Crystals that contain calcium: Debye temperature and heat capacity at 300 K

We calculated Debye temperature and heat capacity at 300 K for 12 crystals that contain calcium. All values come from LDA calculations carried out in VASP.

| crystal | structure | elastic Debye temperature (K) | isobaric heat capacity at 300 K (J/(K·mol of atoms)) |
|---|---|---|---|
| CaLa | P4/mmm | 171.93 | 26 |
| CaHg | CsCl type | 202.65 | 25 |
| CaTl | CsCl type | 196.72 | 25 |
| CaPd | CsCl type | 227.97 | 25 |
| SrCaTe2 | P4/mmm | 234.56 | 25 |
| CaCl2 | fluorite | 299.25 | 25 |
| CaTe | rock salt | 259.28 | 24 |
| Ca2AsI | R-3m | 260.01 | 24 |
| Ca2TeSe | P4/mmm | 294.35 | 24 |
| CaSe | rock salt | 346.41 | 24 |
| Ca2PI | R-3m | 293.09 | 24 |
| CaO | rock salt | 697.05 | 21 |

- On the whole, heat capacity at 300 K and Debye temperature move in opposite directions here: where the heat capacity at 300 K is higher, the Debye temperature is mostly lower.
- The tendency does not hold for CaCl2 and CaTe. Although the heat capacity at 300 K of CaCl2 is higher (25 J/(K·mol of atoms) compared with 24 J/(K·mol of atoms)), its Debye temperature of 299.25 K is higher than the 259.28 K of CaTe.
- The highest Debye temperature in the table belongs to CaO (697.05 K), the lowest to CaLa (171.93 K).